**Computed elastic constant C44, density and elastic constant C12 of crystals that contain ruthenium**

I ran PBEsol calculations in Quantum ESPRESSO 7.5 for 10 crystals that contain ruthenium, and the table collects the resulting elastic constant C44, density and elastic constant C12. The mean atomic mass column comes from the chemical formula alone, not from the calculations.

| crystal | C44 (GPa) | density (g/cm³) | C12 (GPa) | mean atomic mass (u) |
|---|---|---|---|---|
| Mg2RuH6 (Fm-3m) | 56 | 3.636 | 43.13 | 17 |
| Sr2RuH6 (Fm-3m) | 29 | 4.411 | 24.92 | 31 |
| Li2AlRu (F-43m) | 67 | 4.517 | 76.48 | 35 |
| YRu2Si2 (I4/mmm) | 76 | 7.100 | 119.85 | 69 |
| RuTe2 (Pa-3) | 71 | 9.031 | 60.03 | 119 |
| ZnCoRuGe (F-43m) | 88 | 10.068 | 161.37 | 75 |
| Ru3Mo (Cu3Au type) | 242 | 12.016 | 250.15 | 100 |
| RhRu (P-3m1) | 112 | 12.604 | 194.83 | 102 |
| Ga2IrRu (Heusler) | 105 | 13.338 | 168.33 | 108 |
| TaNbRuW (F-43m) | 104 | 14.671 | 164.29 | 140 |

The elastic constant C12 is highest for Ru3Mo, with 250.15 GPa, and lowest for Sr2RuH6, with 24.92 GPa. Crystals with a higher elastic constant C44 tend to have a higher elastic constant C12 as well, though this is a tendency rather than a strict rule. RuTe2 and Li2AlRu are a case where the trend breaks. Although RuTe2 has the higher elastic constant C44, at 71 GPa versus 67 GPa, its elastic constant C12 is lower, at 60.03 GPa versus 76.48 GPa.